Computed band gaps for a set of crystals of space group R-3m

For 7 crystals of space group R-3m, the band gaps were calculated with GLLB-SC using GPAW. The results are given in the table below. Structural relaxation had been carried out beforehand with PBEsol, and those structures were used without change. The values of mean atomic mass were taken from the formulas and were not part of the computed results.

| crystal | band gap (eV) | mean atomic mass (u) |
|---|---|---|
| InCuO2 | 1.582 | 52.6 |
| NaNbN2 | 2.276 | 36.0 |
| BaCaF4 | 12.253 | 42.2 |
| SnPbTe2 | 0.651 | 145.3 |
| Cu2Se | 2.242 | 68.7 |
| InAlN2 | 3.171 | 42.5 |
| KScO2 | 7.029 | 29.0 |

Of the crystals in the table, BaCaF4 had the largest band gap (12.253 eV) and SnPbTe2 the smallest band gap (0.651 eV). Crystals with a larger band gap generally had a lower mean atomic mass, although the trend was not strict. An exception was BaCaF4, whose band gap of 12.253 eV exceeded the 2.276 eV of NaNbN2, while its mean atomic mass of 42.2 u was higher than the 36.0 u of NaNbN2.